Mean nearest-neighbour distance, electron affinity, ionisation energy and band gap for a set of films that contain oxygen

For 18 films that contain oxygen I computed mean nearest-neighbour distance, electron affinity, ionisation energy and band gap at the PBE level in CP2K 2026.2. The table gives the values.

| crystal | crystal structure | film | mean nearest-neighbour distance (Å) | electron affinity (eV) | ionisation energy (eV) | band gap (eV) |
|---|---|---|---|---|---|---|
| CeO2(111) | fluorite | 12.5 Å | 2.35 | 4.49 | 6.3 | 1.77 |
| MgO(001) | rock salt | 6.3 Å | 2.14 | 1.66 | 5.0 | 3.38 |
| Hf3S2O4(001) | – | 8 Å, S at the surface | 2.12 | 5.02 | 6.8 | 1.75 |
| HfO2(101) | – | 9 Å, O at the surface | 2.05 | 2.65 | 6.9 | 4.28 |
| ZrHfO4(001) | P2_1/c | 10.7 Å | 2.01 | 2.92 | 6.5 | 3.57 |
| AlBiO3(11-20) | R3c | 10.8 Å | 1.95 | 3.60 | 5.7 | 2.13 |
| ScAlO3(001) | Pnma | 9.9 Å | 1.93 | 2.91 | 6.4 | 3.51 |
| ScTaO4(001) | P2/c | 7.7 Å | 1.92 | 3.46 | 6.5 | 3.07 |
| ZrTiO4(010) | P2/c | 11.0 Å | 1.92 | 3.11 | 5.8 | 2.73 |
| Ta2O5(010) | Pmmn | 19.5 Å | 1.90 | 4.35 | 5.5 | 1.17 |
| TiO2(100) | P4_2/mnm | 11.5 Å | 1.89 | 5.66 | 7.7 | 2.01 |
| TiWO4(001) | P2/c | 4.9 Å | 1.87 | 4.35 | 5.3 | 0.93 |
| TiGeO4(010) | Cmmm | 6.4 Å | 1.86 | 6.30 | 8.0 | 1.72 |
| GeO2(001) | rutile | 7.2 Å | 1.86 | 6.67 | 7.1 | 0.40 |
| K3Ca3Se2C3O7F3(11-20) | – | 8 Å, Se at the surface | 1.82 | 2.09 | 4.8 | 2.67 |
| Al2O3(0001) | R-3c | 10.8 Å | 1.82 | 1.60 | 6.6 | 4.95 |
| SiGeO4(010) | P2_12_12 | 7.0 Å | 1.72 | 4.62 | 7.2 | 2.59 |
| SiO2(110) | rutile | 6.0 Å | 1.71 | 4.29 | 8.2 | 3.96 |

I find the largest electron affinity for GeO2(001) (6.67 eV) and the smallest for Al2O3(0001) (1.60 eV). Sorting by band gap shows a tendency: the crystals with a larger band gap mostly have a smaller electron affinity. An exception is SiO2(110): its band gap (3.96 eV) is larger than that of K3Ca3Se2C3O7F3(11-20) (2.67 eV), yet its electron affinity (4.29 eV) is larger than that of K3Ca3Se2C3O7F3(11-20) (2.09 eV).